Calculated substitution energy, density of states near the Fermi level and distance to the site's neighbours of gallium-doped crystals

Calculations with rev-vdW-DF2 in VASP 6.6.1 supply the substitution energy, density of states near the Fermi level and distance to the site's neighbours of 8 gallium-doped crystals, and these values make up the table below.

```json
[
  {"crystal": "FeI2", "crystal structure": "CdI2 type", "defect": "Ga-doped, cell of 24 atoms", "substitution energy (eV)": -0.86, "DOS within 0.4 eV of the Fermi level (states/eV per atom)": 0.9, "mean distance to neighbours (Å)": 2.864},
  {"crystal": "PtSeS", "crystal structure": "P-3m1", "defect": "Ga-doped, cell of 24 atoms", "substitution energy (eV)": -0.32, "DOS within 0.4 eV of the Fermi level (states/eV per atom)": 0.2, "mean distance to neighbours (Å)": 2.538},
  {"crystal": "PtSnSe4", "crystal structure": "P-3m1", "defect": "Ga-doped, cell of 24 atoms", "substitution energy (eV)": -0.09, "DOS within 0.4 eV of the Fermi level (states/eV per atom)": 0.2, "mean distance to neighbours (Å)": 2.642},
  {"crystal": "Pt3TeSe5", "crystal structure": "P31m", "defect": "Ga-doped, cell of 27 atoms", "substitution energy (eV)": 0.06, "DOS within 0.4 eV of the Fermi level (states/eV per atom)": 0.3, "mean distance to neighbours (Å)": 2.617},
  {"crystal": "CuSn3O4", "crystal structure": "P4mm", "defect": "Ga-doped, cell of 32 atoms", "substitution energy (eV)": 0.07, "DOS within 0.4 eV of the Fermi level (states/eV per atom)": 0.1, "mean distance to neighbours (Å)": 1.908},
  {"crystal": "GeSnSe4", "crystal structure": "P-3m1", "defect": "Ga-doped, cell of 24 atoms", "substitution energy (eV)": 0.27, "DOS within 0.4 eV of the Fermi level (states/eV per atom)": 0.5, "mean distance to neighbours (Å)": 2.627},
  {"crystal": "TaWTe4", "crystal structure": "P-6m2", "defect": "Ga-doped, cell of 24 atoms", "substitution energy (eV)": 1.66, "DOS within 0.4 eV of the Fermi level (states/eV per atom)": 0.6, "mean distance to neighbours (Å)": 2.819},
  {"crystal": "TaWTeSe3", "crystal structure": "P3m1", "defect": "Ga-doped, cell of 24 atoms", "substitution energy (eV)": 2.30, "DOS within 0.4 eV of the Fermi level (states/eV per atom)": 0.5, "mean distance to neighbours (Å)": 2.757}
]
```

On the whole, crystals with a higher density of states near the Fermi level also have a larger distance to the site's neighbours. The tendency does not hold in every case. Compare Ga-doped Pt3TeSe5 and Ga-doped PtSnSe4: the former has the higher density of states near the Fermi level (0.3 states/eV per atom against 0.2 states/eV per atom), but its distance to the site's neighbours is smaller (2.617 Å against 2.642 Å).

If we separate the 3 crystals that contain platinum from the rest, we find a mean density of states near the Fermi level of 0.2 states/eV per atom for them and of 0.5 states/eV per atom for the others. Of the crystals in the table, Ga-doped FeI2 has the highest density of states near the Fermi level, at 0.9 states/eV per atom, and Ga-doped CuSn3O4 the lowest, at 0.1 states/eV per atom.

We treat the defects as neutral and give their energies for the exchange of atoms with the pure elements.